Here we give the lattice parameter a, density and maximum zone-centre phonon frequency without LO shift of 10 crystals of space group P4/nmm. The values come from SevenNet-0+D3(BJ) calculations in SevenNet. Unlike the other columns, the mean atomic mass follows directly from the formula.

| crystal | a (Å) | density (g/cm³) | mean atomic mass (u) | max. phonon at Γ, no LO shift (cm⁻¹) |
|---|---|---|---|---|
| LiInO2 | 3.33 | 5.44 | 38 | 692.35 |
| SrZnNF | 3.64 | 5.51 | 47 | 534.87 |
| SrIF | 4.24 | 4.86 | 78 | 261.49 |
| AgI | 4.44 | 6.59 | 117 | 120.61 |
| CaPbF4 | 4.47 | 5.72 | 54 | 436.10 |
| SrPbF4 | 4.55 | 6.25 | 62 | 420.22 |
| BaPbF4 | 4.64 | 6.59 | 70 | 396.85 |
| KCdSb | 4.80 | 4.85 | 91 | 130.70 |
| RbKS | 4.87 | 2.63 | 52 | 180.56 |
| CsRbS | 5.15 | 3.55 | 83 | 181.80 |

Of all crystals here, LiInO2 has the highest maximum zone-centre phonon frequency without LO shift. Its value is 692.35 cm⁻¹. The lowest maximum zone-centre phonon frequency without LO shift belongs to AgI, with 120.61 cm⁻¹. In most cases, a crystal with a higher mean atomic mass has a lower maximum zone-centre phonon frequency without LO shift. This is a tendency, not a law. Compare BaPbF4 and RbKS: mean atomic mass 70 u and 52 u, maximum zone-centre phonon frequency without LO shift 396.85 cm⁻¹ and 180.56 cm⁻¹. Here the crystal with the higher mean atomic mass has the higher maximum zone-centre phonon frequency without LO shift, against the trend. The maximum zone-centre phonon frequency without LO shift decreases steadily along CaPbF4 436.10 cm⁻¹, SrPbF4 420.22 cm⁻¹, BaPbF4 396.85 cm⁻¹. Here one element goes down a group of the periodic table.